**Point defects in crystals that contain scandium: density of states near the Fermi level and change in volume per atom**

The values in this table are calculated density of states near the Fermi level and change in volume per atom for 6 point defects in crystals that contain scandium, obtained with PBE as implemented in CP2K 2026.2.

```
crystal     crystal structure                                            defect  DOS within 0.4 eV of the Fermi level (states/eV per atom)  change in volume (%)
ScN                    I4/mmm   25% Sr, +1.6% biaxial strain in the (001) plane                                                       0.28                 7.684
NaLiSc2Te4             P4/mmm                                          12.5% Br                                                       0.21                -0.410
ScTaMo4                 F-43m                        Zr-doped, cell of 24 atoms                                                       0.58                 0.196
ScS                      Immm  25% Zr, −0.75% biaxial strain in the (110) plane                                                       0.55                 0.211
ScRh3B                  Pm-3m                                            25% Ti                                                       0.47                -0.868
ScAl2P3                 P-6m2                         C-doped, cell of 24 atoms                                                       0.29                -3.605
```

The change in volume per atom and the density of states near the Fermi level show no clear relation in this table. The largest change in volume per atom in the table belongs to ScN with 25% Sr, at 7.684 %, and the smallest to C-doped ScAl2P3, at -3.605 %.